Using SevenNet with SevenNet-l3i5+D3(BJ), we computed the formation energy, elastic constant C44 and Poisson's ratio for a set of 8 crystals that contain chlorine, listed in the table that follows.

| crystal | structure | formation energy (eV/atom) | C44 (GPa) | Poisson's ratio |
|---|---|---|---|---|
| InBiPCl | R3m | −0.4056 | 14 | 0.384 |
| Be2InN2Cl | P-6m2 | −0.5015 | 34 | 0.326 |
| AlCuNCl | P3m1 | −0.8122 | 28 | 0.338 |
| CdGeCl6 | R3 | −1.0208 | 4 | 0.289 |
| Rb3W2Cl9 | P6_3/mmc | −1.4526 | 6 | 0.313 |
| Li2BiCl5 | I4/m | −1.4841 | 5 | 0.296 |
| Zr2BrN2Cl | R3m | −1.8457 | 13 | 0.303 |
| Na5Cl4F | I4/mmm | −2.0166 | 9 | 0.297 |

Sorting the table by elastic constant C44 shows that the Poisson's ratio mostly increases along with it, in the sense that a higher elastic constant C44 tends to go with a higher Poisson's ratio. An exception to this trend shows up with Be2InN2Cl and InBiPCl. Although Be2InN2Cl has the higher elastic constant C44 of the two (34 GPa against 14 GPa), its Poisson's ratio is lower, at 0.326 against 0.384.